Minimum optical phonon frequency, lattice parameter a and maximum zone-centre phonon frequency without LO shift for a set of crystals of space group P-3m1 that contain antimony

The minimum optical phonon frequency, lattice parameter a and maximum zone-centre phonon frequency without LO shift in the following table are calculated values. They were obtained with SevenNet-0 in SevenNet 0.13.0 for 7 crystals of space group P-3m1 that contain antimony.

| crystal | min. optical phonon at Γ (cm⁻¹) | a (Å) | max. phonon at Γ, no LO shift (cm⁻¹) |
|---|---|---|---|
| SrCd2Sb2 | 34.8 | 4.834 | 122.5 |
| Ba3CdSb2O9 | 40.6 | 5.954 | 708.2 |
| CrPdSb2 | 101.5 | 4.137 | 169.1 |
| Cu5Au3Sb8 | 16.6 | 4.246 | 195.1 |
| VMnSb2 | 105.5 | 4.026 | 225.7 |
| Ag3Bi2SbS6 | -93.1 | 4.014 | 251.4 |
| MnCr2Sb3 | 53.9 | 4.043 | 251.3 |

In this table, the maximum zone-centre phonon frequency without LO shift and the lattice parameter a show no clear relation. The lattice parameter a ranges from 4.014 Å for Ag3Bi2SbS6 to 5.954 Å for Ba3CdSb2O9. By convention, the table gives imaginary phonon frequencies as negative values. If such a value occurs, the structure is not stable in this form.